### Computed mean nearest-neighbour distance and density of crystals that contain silicon

All 11 crystals that contain silicon in the table were run through MACE 0.3.16 with MACE-MPA-0 to obtain their mean nearest-neighbour distance and density.

| crystal | structure | mean nearest-neighbour distance (Å) | density (g/cm³) |
|---|---|---|---|
| YCo4Si | P-6m2 | 2.454 | 7.071 |
| Ba2HfSi2O8 | P4bm | 1.838 | 5.164 |
| Co2SiGe | P2_1 | 2.340 | 7.864 |
| SiPbO3 | R32 | 1.953 | 7.894 |
| Si4GeSn3 | Cm | 2.491 | 4.342 |
| LiSi2 | CdI2 type | 2.511 | 1.851 |
| Co3RuSi8 | Pm-3m | 2.344 | 5.170 |
| Nb3Pt4WSi4 | Pm | 2.473 | 12.484 |
| PdPt5SiGe2 | Amm2 | 2.503 | 15.069 |
| Si2Ge2SnC | P3m1 | 2.203 | 4.610 |
| Zr2HfTiSi4 | Pmm2 | 2.672 | 6.295 |

Range of mean nearest-neighbour distance: from 1.838 Å for Ba2HfSi2O8 up to 2.672 Å for Zr2HfTiSi4. No clear relation between mean nearest-neighbour distance and density shows up in this table. With almost equal mean nearest-neighbour distance, 2.491 Å for Si4GeSn3 and 2.503 Å for PdPt5SiGe2, the two still end up far apart in density, at 4.342 g/cm³ and 15.069 g/cm³.